## Calculated volume per atom and Fermi velocity of crystals that contain gold

We ran PBEsol calculations in VASP for 14 crystals that contain gold and report their volume per atom and Fermi velocity in the following table.

| crystal | structure | volume per atom (Å³) | mean Fermi velocity (×10⁵ m/s) |
|---|---|---|---|
| V2CrAu | P4/mmm | 13.506 | 2.7 |
| CuAuPt2 | Heusler | 14.781 | 3.2 |
| YScGaAu | F-43m | 20.654 | 3.3 |
| LaHfCoAu | Amm2 | 20.242 | 3.4 |
| NbAuP2 | R-3m | 16.143 | 3.7 |
| HfAu | CsCl type | 18.840 | 3.9 |
| ZnNiAuPt | F-43m | 13.836 | 4.6 |
| InAuN2 | R-3m | 12.439 | 5.1 |
| Ni2AuPb | Heusler | 14.969 | 5.7 |
| LaInAu2 | Heusler | 22.453 | 7.5 |
| AgAuPdSn | P3m1 | 20.273 | 7.7 |
| MnAlAu2 | Heusler | 15.577 | 7.9 |
| Al3Au | Cu3Au type | 16.161 | 12.4 |
| Ag3Au | Fm-3m | 16.811 | 12.8 |

At the top of the range in Fermi velocity sits Ag3Au with 12.8 ×10⁵ m/s, and at the bottom V2CrAu with 2.7 ×10⁵ m/s. For these crystals, knowing the volume per atom tells you little about the Fermi velocity. Keep in mind that a calculation like this cannot tell whether each of these crystals can be made, and some are known only on paper.